## Band gaps for a set of crystals that contain nitrogen

The values of band gaps below were calculated, not measured. They cover 14 crystals that contain nitrogen and were obtained with LDA in Elk 10.4.9. All structures come from an earlier relaxation with rev-vdW-DF2. The mean atomic mass comes directly from the formula, not from the calculations.

| crystal | mean atomic mass (u) | band gap (eV) |
|---|---|---|
| BN (NiAs type) | 12 | 1.581 |
| BN (rock salt) | 12 | 1.258 |
| BN (zinc blende) | 12 | 4.344 |
| BN (wurtzite) | 12 | 4.972 |
| AlN (P-6m2) | 20 | 1.773 |
| AlN (P6_3/mmc) | 20 | 1.812 |
| AlBPN (P-6m2) | 21 | 0.000 |
| B2AsN (P-6m2) | 28 | 0.000 |
| GaBPN (P-6m2) | 31 | 0.000 |
| Ca2N (R-3m) | 31 | 0.000 |
| GaN (Fmm2) | 42 | 0.794 |
| InBPN (P-6m2) | 43 | 0.000 |
| Ge2NF (Aem2) | 45 | 0.416 |
| Sr2N (R-3m) | 63 | 0.000 |

On the whole, the band gap drops as the mean atomic mass rises. GaN and AlBPN go against the tendency. The mean atomic mass is higher for GaN, at 42 u against 21 u. Its band gap is still larger, at 0.794 eV against 0.000 eV. Averaged over the 3 crystals that contain phosphorus, the band gap is 0.000 eV. The remaining crystals give 1.541 eV.